Computed values: surface energy and mean nearest-neighbour distance of films that contain indium

Below you will find 14 films that contain indium. Their surface energy and mean nearest-neighbour distance were calculated with SevenNet-l3i5, and SevenNet was the program used.

```
crystal          crystal structure    film  surface energy (J/m²)  mean nearest-neighbour distance (Å)
Hf2In2O7(010)                 C2/m  13.5 Å                   0.83                               2.0013
Sc3In2N5(100)                 C2/m  13.8 Å                   1.58                               2.1958
MgIn2N2(11-20)                R-3m   5.0 Å                   1.05                               2.1221
InCuTe2(110)                 I-42d   6.7 Å                   0.22                               2.5947
Sc6In2O(111)                 Fm-3m  10.3 Å                   0.91                               2.4226
AlGa2InP4(010)                  Cm   9.9 Å                   0.63                               2.3797
In2Ni(101)                  I4/mcm   4.2 Å                   0.56                               2.6592
Sc2Al2InN5(100)               C2/m   4.4 Å                   2.33                               1.9549
In2CO(11-20)                  P3m1   3.7 Å                   0.81                               2.1033
In3Pd2(0001)                 P-3m1  11.3 Å                   0.59                               2.7824
In2Si2O7(110)                 C2/m  15.7 Å                   0.79                               1.7345
GaInSb2(11-20)                 R3m   8.9 Å                   0.30                               2.7153
GaIn2As3(11-20)               P3m1   8.4 Å                   0.42                               2.5669
Li2LuIn(110)               Heusler   9.6 Å                   0.53                               2.9173
```

One trend stands out: when the mean nearest-neighbour distance is larger, the surface energy is in most cases lower. Looking closely, Sc3In2N5(100) and In2Si2O7(110) do not fit the pattern. The mean nearest-neighbour distance is 2.1958 Å for Sc3In2N5(100) and 1.7345 Å for In2Si2O7(110), while the surface energy is 1.58 J/m² for Sc3In2N5(100) and 0.79 J/m² for In2Si2O7(110), so the surface energy of Sc3In2N5(100) is higher. The largest mean nearest-neighbour distance belongs to Li2LuIn(110), at 2.9173 Å. At the other end sits In2Si2O7(110), whose mean nearest-neighbour distance of 1.7345 Å is the smallest in the table.